Below are the defect formation energy and density of states near the Fermi level of 13 point defects in crystals that contain titanium. All values were calculated with PBE using the unnamed plane-wave code.

```
crystal     crystal structure                                                                               defect  defect formation energy (eV)  DOS within 0.4 eV of the Fermi level (states/eV per atom)
TiCuW                    P3m1                                                   W-on-Ti antisite, cell of 27 atoms                        −0.053                                                      1.013
TiSi2                    Fddd            N interstitial, +2.4% biaxial strain in the (001) plane, cell of 37 atoms                         0.749                                                      0.358
Ti5Se4                   I4/m                                                    Ti interstitial, cell of 28 atoms                         0.870                                                      0.763
TiCoGe                  P-62m                                                     N interstitial, cell of 28 atoms                         0.947                                                      0.756
Ti4Co7Ge6               Im-3m                                                  Co-on-Ge antisite, cell of 34 atoms                         1.328                                                      0.685
Ti2SiGe                  Pmmm  Ti vacancy (site 1 of 2), −1.2% biaxial strain in the (100) plane, cell of 31 atoms                         1.542                                                      0.689
Ti5Nb2N7                 C2/m                                           Ti vacancy (site 1 of 3), cell of 41 atoms                         2.368                                                      0.410
Ti3WSi3Ge                  Pm                      Si vacancy (next to 4 Ge, 2 Si, 4 Ti and 2 W), cell of 31 atoms                         2.437                                                      0.714
Ti3Al2W3C4              P-3m1                                            W vacancy (3-fold site), cell of 47 atoms                         2.440                                                      0.350
ZrHf5TiN7                 R3m                                            N vacancy (site 5 of 7), cell of 41 atoms                         2.947                                                      0.345
TiNb3N4                 P-6m2                                  N vacancy (next to 3 Nb and 3 Ti), cell of 31 atoms                         3.704                                                      0.353
TiReSi                  P-62m                                                         Ti vacancy, cell of 26 atoms                         4.475                                                      0.519
TiV3O8                     Cm                                           V vacancy (11-fold site), cell of 35 atoms                         4.716                                                      0.276
```

Crystals with a higher defect formation energy mostly have a lower density of states near the Fermi level. Compared with the N interstitial in TiSi2, the Si vacancy in Ti3WSi3Ge has the higher defect formation energy (2.437 eV against 0.749 eV), yet its density of states near the Fermi level, at 0.714 states/eV per atom against 0.358 states/eV per atom, is higher. With almost equal defect formation energy (2.437 eV for the Si vacancy in Ti3WSi3Ge, 2.440 eV for the W vacancy in Ti3Al2W3C4), the two still differ clearly in density of states near the Fermi level: 0.714 states/eV per atom and 0.350 states/eV per atom. With 4.716 eV, the V vacancy in TiV3O8 has the highest defect formation energy listed, while the W-on-Ti antisite in TiCuW has the lowest at −0.053 eV.

All defects are taken as neutral, with energies referred to atoms exchanged with the pure elements.